Using SIESTA 5.4.2, the mean nearest-neighbour distance, work function and surface energy were calculated at the LDA level for 6 films with (111) faces, and the values are summarised in the following table.

| crystal | crystal structure | film | mean nearest-neighbour distance (Å) | work function (eV) | surface energy (J/m²) |
|---|---|---|---|---|---|
| InAg3(111) | Cu3Au type | 7.2 Å | 2.88 | 4.668 | 1.09 |
| ZrIr3(111) | Cu3Au type | 9.2 Å | 2.70 | 4.757 | 3.11 |
| NiAs2(111) | fluorite | 10.2 Å | 2.47 | 4.939 | 0.89 |
| Cu(111) | fcc | 16.5 Å | 2.48 | 5.211 | 2.16 |
| Cu3Au(111) | Cu3Au type | 4.3 Å | 2.53 | 5.297 | 1.94 |
| Ag3Pt(111) | Cu3Au type | 4.6 Å | 2.72 | 5.320 | 1.56 |

Ag3Pt(111) shows the largest work function (5.320 eV) and InAg3(111) the smallest (4.668 eV). The data show no consistent trend linking the mean nearest-neighbour distance to the work function.